Table of effective electron mass and band gap for crystals that contain zirconium

The table below lists the effective electron mass and band gap of 10 crystals that contain zirconium, calculated with rev-vdW-DF2 in CP2K. All structures were relaxed with r2SCAN before these calculations were carried out. No calculation is needed for the mean atomic mass, which is fixed by the formula of each crystal.

```
crystal      structure  electron mass (mₑ)  band gap (eV)  mean atomic mass (u)
Mg4ZrSnO8         P2/m                0.41            3.6                    31
Zr3Si3N8            R3                0.99            2.4                    34
Zr2HfTiO8         C222                0.84            2.9                    45
Ba3ZrTi2O9        Pmm2                0.70            2.1                    50
Ba2ZrSnO6        Fm-3m                0.45            4.0                    58
Ba2ZrHfO6        Fm-3m                0.47            3.3                    64
Ba2ZrPbO6         I4/m                0.36            2.3                    67
Ba4Zr3HfS12        P-1                0.28            1.0                    69
Ba4ZrHf3S12        P-1                0.28            1.2                    78
ZrGeTe4         Cmc2_1                0.33            0.4                   112
```

When only the 6 crystals that contain barium are considered, the mean effective electron mass is 0.42 mₑ. The rest average 0.64 mₑ. A higher mean atomic mass mostly goes together with a smaller effective electron mass in this table. Exceptions exist, such as Ba3ZrTi2O9 compared with Mg4ZrSnO8. The mean atomic mass of Ba3ZrTi2O9 (50 u) is higher than that of Mg4ZrSnO8 (31 u), but its effective electron mass (0.70 mₑ) is larger than 0.41 mₑ.